The table lists the layer spacing, minimum direct gap and mean nearest-neighbour distance of 7 sheets that contain gallium, calculated with LDA in VASP.

| crystal | form | layer spacing (Å) | minimum direct gap (eV) | mean nearest-neighbour distance (Å) |
|---|---|---|---|---|
| GaS | 3 layers | 7.6337 | 2.1 | 2.31 |
| GaInS2 | turned 180°, S over a hollow | 7.7453 | 1.5 | 2.41 |
| GaSe | 2 layers | 7.8375 | 1.6 | 2.42 |
| Ga2TeSe | 2 layers | 8.0368 | 0.9 | 2.47 |
| GaTe | 2 layers | 8.2006 | 1.4 | 2.52 |
| GaInSe2 | 2 layers | 8.1688 | 1.2 | 2.53 |
| GaIn3Te2Se2 | 2 layers | 8.5143 | 0.9 | 2.61 |

Of all entries, the largest mean nearest-neighbour distance belongs to GaIn3Te2Se2 (2.61 Å) and the smallest mean nearest-neighbour distance to GaS (2.31 Å). The mean nearest-neighbour distance and the layer spacing tend to rise together in this table. GaInSe2 has a larger mean nearest-neighbour distance than GaTe (2.53 Å against 2.52 Å), yet its layer spacing is smaller, at 8.1688 Å against 8.2006 Å.